Calculations with PBE+rVV10L in VASP 6.6.1 were made for 7 point defects in crystals that contain nitrogen, and the maximum atomic spin moment and gap between filled and empty levels obtained from them are listed below. Before these calculations, the structures had been relaxed with a different method, PBEsol.

```
crystal     crystal structure                                                                 defect  max. spin moment of an atom (μB)  gap between filled and empty levels (eV)
GaAl3N4                 P-43m                                            N vacancy, cell of 31 atoms                              0.16                                     0.000
AlBN2                  Pmc2_1                                                               12.5% Hg                              0.20                                     0.000
AlN                  wurtzite                       4.17% Pb, +1% biaxial strain in the (0001) plane                              0.15                                     0.079
InAlN2                     Cm  In vacancy, +1% biaxial strain in the (10-10) plane, cell of 31 atoms                              0.44                                     0.127
SiGeN2O                  P2_1                                                                12.5% S                              0.28                                     0.216
TiSi2Ge3N8                 Pm                                              C-doped, cell of 42 atoms                              0.31                                     0.603
Hf3Ge3N8                   R3                                              C-doped, cell of 28 atoms                              0.39                                     0.740
```

The maximum atomic spin moment and the gap between filled and empty levels went largely together: a larger maximum atomic spin moment usually came with a larger gap between filled and empty levels. An exception was found in the In vacancy in InAlN2 and C-doped TiSi2Ge3N8. Although the maximum atomic spin moment was larger for the In vacancy in InAlN2 (0.44 μB) than for C-doped TiSi2Ge3N8 (0.31 μB), the gap between filled and empty levels of the In vacancy in InAlN2 was smaller: 0.127 eV against 0.603 eV. Among the crystals of the table, the In vacancy in InAlN2 had the largest maximum atomic spin moment, at 0.44 μB, and AlN with 4.17% Pb the smallest, at 0.15 μB.